## The work function, energy above the bulk, density of states near the Fermi level and mean nearest-neighbour distance of sheets that contain molybdenum

Below are the work function, energy above the bulk, density of states near the Fermi level and mean nearest-neighbour distance of 11 sheets that contain molybdenum. All values come from calculations with r2SCAN+D3(BJ) in VASP.

```
crystal	form	work function (eV)	energy above the bulk (J/m²)	DOS within 0.2 eV of the Fermi level (states/eV per atom)	mean nearest-neighbour distance (Å)
MoTe2	2 layers	4.678	0.43	0.20	2.733
WMoTe4	2 layers	4.656	0.44	0.16	2.721
ReWMo2S8	single layer	4.177	0.44	0.30	2.392
ReWMoS6	single layer	4.318	0.46	0.44	2.383
TaMoSe2S2	2 layers	5.627	0.47	0.48	2.465
TaMoS4	2 layers	6.120	0.49	0.40	2.422
VWMoS6	single layer	5.901	0.49	0.38	2.373
TaWMo2S8	2 layers	5.910	0.50	0.26	2.406
VMoS4	2 layers	6.130	0.50	0.47	2.355
TaMoSe4	2 layers	5.631	0.50	0.52	2.551
NbMoS4	2 layers	6.205	0.52	0.46	2.419
```

There is a general trend in the table. When the energy above the bulk is higher, the work function is in most cases larger as well. An exception can be seen in TaMoSe4 and TaMoS4. With an energy above the bulk of 0.50 J/m² against 0.49 J/m², TaMoSe4 has the higher energy above the bulk, and still its work function is smaller: 5.631 eV against 6.120 eV for TaMoS4.